Listed below are 18 crystals of space group Pnnm together with their volume per atom, band gap on the k-point mesh and net spin moment per atom, as calculated with PBE+U using VASP. A gap below 0.1 eV counts as zero.

```
crystal	volume per atom (Å³)	gap on the k-point mesh (eV)	net moment per atom (μB)
GdZrBi4	29.84	0.0	1.19
Eu3Ag8Sn3	24.07	0.0	1.53
Sr2GdAu8Sn3	23.60	0.0	0.52
Gd4Se3N2	23.38	1.0	0.00
Sr2EuCu8Pb3	21.37	0.0	0.51
Gd3Au7Pt4	20.74	0.0	1.54
Gd3Pt8Sn3	20.25	0.0	1.54
K3YMn2O6	19.51	1.2	0.00
CaGd2Au7Si4	19.41	0.0	0.00
CoHg2F6	15.61	0.2	0.33
Rb2Fe6O7	14.62	1.5	0.00
Na2CrCuF6	13.97	1.4	0.30
K3VB2O6	13.35	1.7	0.17
Rb2Ni6O7	12.98	1.6	0.00
Fe2Co3O6	11.78	1.1	0.00
Al2Ni3O6	10.94	2.5	0.00
Mn2FeB2O6	10.69	2.9	0.00
Li4MnB2O6	9.59	3.5	0.39
```

Of the crystals in the table, 3 contain boron. Their mean band gap on the k-point mesh is 2.7 eV, against 0.7 eV for the others. In general, a larger band gap on the k-point mesh goes with a smaller volume per atom, although the trend is not strict. One counterexample is Gd4Se3N2, whose band gap on the k-point mesh of 1.0 eV is larger than that of CaGd2Au7Si4 (0.0 eV). Its volume per atom of 23.38 Å³ is nevertheless larger than the 19.41 Å³ found for CaGd2Au7Si4.